Table of crystals that contain gallium with their computed maximum zone-centre phonon frequency without LO shift, volume per atom, elastic constant C12 and minimum optical phonon frequency

For 6 crystals that contain gallium we calculated the maximum zone-centre phonon frequency without LO shift, volume per atom, elastic constant C12 and minimum optical phonon frequency with PET-OMat-S in UPET, and the table collects the results.

| crystal | max. phonon at Γ, no LO shift (cm⁻¹) | volume per atom (Å³) | C12 (GPa) | min. optical phonon at Γ (cm⁻¹) |
|---|---|---|---|---|
| MnGa4FeO8 (F-43m) | 664 | 11.2 | 138.6 | 126.25 |
| Ga3AsN4 (P3m1) | 602 | 12.9 | 93.9 | 48.86 |
| NbGa2Ru (I-4m2) | 234 | 15.5 | 169.3 | 98.35 |
| Ta2GaMo (Heusler) | 203 | 16.8 | 202.4 | 92.86 |
| Ga2PCl (R-3m) | 239 | 20.5 | 36.8 | -107.48 |
| ThGa12 (Fm-3m) | 297 | 23.1 | 52.7 | -80.07 |

In general, a higher elastic constant C12 comes with a higher minimum optical phonon frequency in this table, with some exceptions. One pair that breaks the pattern is Ta2GaMo and MnGa4FeO8. The elastic constant C12 of Ta2GaMo is 202.4 GPa and that of MnGa4FeO8 is 138.6 GPa, yet the minimum optical phonon frequency of Ta2GaMo, 92.86 cm⁻¹, is lower than the 126.25 cm⁻¹ of MnGa4FeO8. Of all the crystals here, Ta2GaMo has the highest elastic constant C12, at 202.4 GPa, and Ga2PCl has the lowest, at 36.8 GPa.

Look at the signs first. Imaginary phonon frequencies get printed as negative numbers, so a minus sign in this table means the crystal isn't stable in this arrangement.